The data set covers 15 crystals that contain chlorine. For each of them the table gives the Poisson's ratio, density, shear modulus and bulk modulus, calculated with SevenNet-l3i5 in SevenNet 0.13.0.

```
crystal             structure  Poisson's ratio  density (g/cm³)  shear modulus (GPa)  bulk modulus (GPa)
CuCl                 wurtzite             0.41              4.2                 9.80               50.69
Ag2ClF                 P4/mmm             0.46              5.9                 4.12               45.80
HfTiCl6                 Fm-3m             0.30              3.0                20.43               43.15
BaSrCl2F2                Imma             0.32              4.1                16.89               40.30
Na6Te2ClO8F             Fm-3m             0.30              3.0                13.92               30.09
Li5Br4Cl               I4/mmm             0.26              3.2                15.82               28.01
NaCl                rock salt             0.26              2.1                13.83               24.74
Na6BrCl5                 Cmmm             0.26              2.3                13.05               23.27
Na2BrCl                P4/mmm             0.27              2.6                11.62               21.00
KPbCl3       cubic perovskite             0.32              3.2                 8.48               20.93
Rb2ZnPtCl6              P-3m1             0.37              4.0                 4.56               16.58
K3TlCl4                 Pm-3m             0.28              2.9                 8.56               16.56
CsKHCl                   P4mm             0.28              2.5                 8.04               15.56
CsRbTiCl6               F-43m             0.31              2.8                 4.10                9.55
CsRbSnCl6               F-43m             0.30              3.1                 4.40                9.45
```

On the whole, a higher Poisson's ratio goes with a higher density in this table. Compare CsRbTiCl6 with Li5Br4Cl. With 0.31 against 0.26, CsRbTiCl6 has a higher Poisson's ratio, yet its density of 2.8 g/cm³ is lower than the 3.2 g/cm³ of Li5Br4Cl. Some of the crystals in this data set exist only on paper, and calculations like these do not show which of them can be made.